**Point defects in crystals that contain palladium and their change in volume per atom and distance to the site's neighbours**

The table lists 7 point defects in crystals that contain palladium together with their change in volume per atom and distance to the site's neighbours, as calculated with PBEsol in GPAW 26.7.0.

| crystal | crystal structure | defect | change in volume (%) | mean distance to neighbours (Å) |
|---|---|---|---|---|
| Pd2Si | P-62m | Ag-doped, cell of 27 atoms | 0.659 | 2.53 |
| SrPd2As2 | I4/mmm | 25% Ag | 2.129 | 2.62 |
| Cu3Pd | P4/mmm | 25% Au, −2% biaxial strain in the (001) plane | 1.001 | 2.61 |
| Pd2As | P-62m | 16.7% Ge | -0.751 | 2.61 |
| HfPdSi | Pnma | 25% As | 1.184 | 2.69 |
| PdPt3 | Cu3Au type | 25% Cd | 1.330 | 2.79 |
| Ni2Pd | CdI2 type | 25% Co | -3.277 | 2.55 |

SrPd2As2 with 25% Ag comes out on top for change in volume per atom with 2.129 %, while Ni2Pd with 25% Co sits at the bottom with -3.277 %. As a rough rule here, the larger the distance to the site's neighbours, the larger the change in volume per atom.

Pd2As with 16.7% Ge and Ag-doped Pd2Si go against this. The distance to the site's neighbours of Pd2As with 16.7% Ge is larger (2.61 Å versus 2.53 Å), but its change in volume per atom, -0.751 %, is smaller than the 0.659 % of Ag-doped Pd2Si. The distance to the site's neighbours barely separates SrPd2As2 with 25% Ag from Pd2As with 16.7% Ge, at 2.62 Å and 2.61 Å, while the change in volume per atom does, at 2.129 % and -0.751 %.